Below, 14 nitrogen-doped crystals are compared by their substitution energy and maximum gap near the Fermi level. Every entry is a calculated result, obtained with PBE in GPAW.

| crystal | crystal structure | defect | substitution energy (eV) | max. gap near the Fermi level (eV) |
|---|---|---|---|---|
| SiO2 | P3_121 | N-doped, cell of 27 atoms | 5.17 | 3.93 |
| ZrP2O7 | Pa-3 | N-doped, cell of 40 atoms | 4.54 | 3.78 |
| Zr3HfO8 | I-42m | N-doped, cell of 24 atoms | 5.54 | 2.75 |
| YScTa2O8 | P2 | N-doped, cell of 24 atoms | 5.32 | 2.68 |
| ZrO2 | Ccce | N-doped, −3.6% biaxial strain in the (110) plane, cell of 24 atoms | 5.58 | 2.57 |
| ZrHf2TiO8 | Pm | N-doped, cell of 24 atoms | 5.56 | 2.37 |
| SiGeO4 | Cmmm | N-doped, cell of 24 atoms | 4.33 | 1.84 |
| BaSrTi2O6 | P4mm | N-doped, cell of 40 atoms | 5.27 | 1.53 |
| Zn2SeS | P6_3mc | N-doped, cell of 32 atoms | 3.26 | 1.20 |
| SiC | zinc blende | N-doped, cell of 32 atoms | -0.34 | 1.18 |
| Si3Sn2C5 | P3m1 | N-doped, cell of 30 atoms | 0.35 | 0.86 |
| KO | P-62m | N-doped, cell of 36 atoms | 3.19 | 0.81 |
| Si4SnC5 | R3m | N-doped, cell of 30 atoms | 0.01 | 0.71 |
| Si5SnC6 | P3m1 | N-doped, cell of 36 atoms | 0.19 | 0.40 |

The substitution energy ranges from -0.34 eV for N-doped SiC to 5.58 eV for N-doped ZrO2. Where the maximum gap near the Fermi level is larger, the substitution energy is mostly higher too.

N-doped SiO2 and N-doped ZrO2 run against this tendency. N-doped SiO2 has the larger maximum gap near the Fermi level (3.93 eV against 2.57 eV), yet its substitution energy is lower (5.17 eV against 5.58 eV). With maximum gaps near the Fermi level of 1.20 eV and 1.18 eV, N-doped Zn2SeS and N-doped SiC are close in maximum gap near the Fermi level. In substitution energy they are far apart, at 3.26 eV and -0.34 eV.